Calculated maximum shift of a host atom, outward shift of the neighbours and defect formation energy of 9 aluminium vacancies are given below. Method: MACE-MPA-0. Program: MACE 0.3.16.

| crystal | crystal structure | defect | max. shift of a host atom (Å) | mean outward shift of neighbours (Å) | defect formation energy (eV) |
|---|---|---|---|---|---|
| TiTa4Al18W | Cmmm | Al vacancy (next to 8 Al, 2 Ta, 1 Ti and 1 W), cell of 47 atoms | 0.132 | −0.05 | 2.015 |
| AlIn2As3 | I-4m2 | Al vacancy, cell of 29 atoms | 0.154 | −0.14 | 2.439 |
| AlGa2As3 | P3m1 | Al vacancy, cell of 23 atoms | 0.276 | −0.24 | 2.999 |
| NbAlRu2 | P4/mmm | Al vacancy, cell of 31 atoms | 0.095 | 0.01 | 3.385 |
| AlInP2 | R3m | Al vacancy (site 2 of 4), cell of 47 atoms | 0.137 | −0.06 | 3.790 |
| Al4FeHgS8 | F-43m | Al vacancy, cell of 27 atoms | 0.267 | 0.04 | 4.395 |
| Al4GaInN6 | Cm | Al vacancy (site 4 of 4), cell of 35 atoms | 0.319 | 0.22 | 8.168 |
| Ga3AlN4 | Cmm2 | Al vacancy, +1% biaxial strain in the (110) plane, cell of 31 atoms | 0.271 | 0.26 | 8.300 |
| SrAl4O7 | C2/c | Al vacancy (site 2 of 2), cell of 23 atoms | 0.730 | 0.38 | 12.583 |

Of the crystals listed, the Al vacancy in SrAl4O7 has the largest maximum shift of a host atom and the Al vacancy in NbAlRu2 the smallest. Defect formation energy and maximum shift of a host atom tend to rise together: where defect formation energy is higher, maximum shift of a host atom is mostly larger. The tendency does not hold for the Al vacancy in NbAlRu2 and the Al vacancy in AlIn2As3. Although the defect formation energy of the Al vacancy in NbAlRu2 (3.385 eV) is higher than that of the Al vacancy in AlIn2As3 (2.439 eV), its maximum shift of a host atom (0.095 Å) is smaller than that of the Al vacancy in AlIn2As3 (0.154 Å). A further exception is the Al vacancy in AlInP2. Its defect formation energy of 3.790 eV is higher than that of the Al vacancy in AlGa2As3 (2.999 eV), but its maximum shift of a host atom of 0.137 Å is smaller than the 0.276 Å of the Al vacancy in AlGa2As3.

The energies given are for neutral defects, with the pure elements as the source and sink of exchanged atoms.